Calculations with PET-OMAD-S, carried out in UPET 0.3.1, gave the volume per atom, Poisson's ratio and elastic constant C11 of 10 crystals of two elements shown in the table.

```
crystal	volume per atom (Å³)	Poisson's ratio	C11 (GPa)
CO2 (I-42d)	7.62	0.16	315
BAs (wurtzite)	13.65	0.20	293
TiO (NiAs type)	9.31	0.20	431
RuS2 (Pa-3)	14.47	0.22	397
SiO2 (Pa-3)	7.37	0.23	646
SiGe2 (I4_1/amd)	21.69	0.25	137
Nb2W3 (I4/mmm)	16.37	0.34	352
In4Se3 (R-3m)	25.28	0.34	71
In2Rh (antifluorite)	20.77	0.38	139
HfO2 (I4_1/amd)	13.79	0.43	360
```

When the crystals were compared pairwise, the one with the larger volume per atom usually had the lower elastic constant C11. An exception was RuS2, whose volume per atom of 14.47 Å³ exceeded the 7.62 Å³ of CO2, while its elastic constant C11 of 397 GPa was higher than the 315 GPa of CO2. An additional deviation was observed between Nb2W3 and BAs. Compared with BAs, Nb2W3 showed a larger volume per atom (16.37 Å³ against 13.65 Å³), while its elastic constant C11 was higher (352 GPa against 293 GPa). The volume per atom was largest for In4Se3 (25.28 Å³) and smallest for SiO2 (7.37 Å³). Grouping the crystals showed that the 4 that contain oxygen had an average volume per atom of 9.52 Å³, while the remaining ones had an average of 18.71 Å³.